## Calculated band gap and volume per atom of crystals that contain tin

The following table gives the band gap and volume per atom of 12 crystals that contain tin, as calculated in VASP with r2SCAN.

```json
[
  {"crystal": "SnSiO3", "structure": "R3m", "band gap (eV)": 1.1, "volume per atom (Å³)": 10.160},
  {"crystal": "W3SnC", "structure": "Pm-3m", "band gap (eV)": 0.0, "volume per atom (Å³)": 14.788},
  {"crystal": "MgSnO2", "structure": "Imma", "band gap (eV)": 2.1, "volume per atom (Å³)": 16.886},
  {"crystal": "CuAuSn2", "structure": "P3m1", "band gap (eV)": 0.0, "volume per atom (Å³)": 20.749},
  {"crystal": "Si7Sn", "structure": "Pmm2", "band gap (eV)": 0.5, "volume per atom (Å³)": 21.663},
  {"crystal": "Si3Sn", "structure": "P2_1/m", "band gap (eV)": 0.0, "volume per atom (Å³)": 23.281},
  {"crystal": "Ag2HgSnS4", "structure": "Ama2", "band gap (eV)": 0.0, "volume per atom (Å³)": 24.769},
  {"crystal": "AgAuSn8", "structure": "P2/c", "band gap (eV)": 0.0, "volume per atom (Å³)": 25.660},
  {"crystal": "MgSnAs2", "structure": "R3m", "band gap (eV)": 0.0, "volume per atom (Å³)": 27.701},
  {"crystal": "Sn4Te3S5", "structure": "R3m", "band gap (eV)": 0.0, "volume per atom (Å³)": 27.872},
  {"crystal": "SnPb5Te6", "structure": "C2/m", "band gap (eV)": 0.8, "volume per atom (Å³)": 34.496},
  {"crystal": "K2SnI6", "structure": "P4/mnc", "band gap (eV)": 0.9, "volume per atom (Å³)": 42.463}
]
```

There is no clear connection between the band gap and the volume per atom of these crystals. Splitting the table by whether the crystals contain silicon gives 3 crystals with a mean volume per atom of 18.368 Å³, and a mean of 26.154 Å³ for the rest. The volume per atom ranges from 10.160 Å³ for SnSiO3 to 42.463 Å³ for K2SnI6.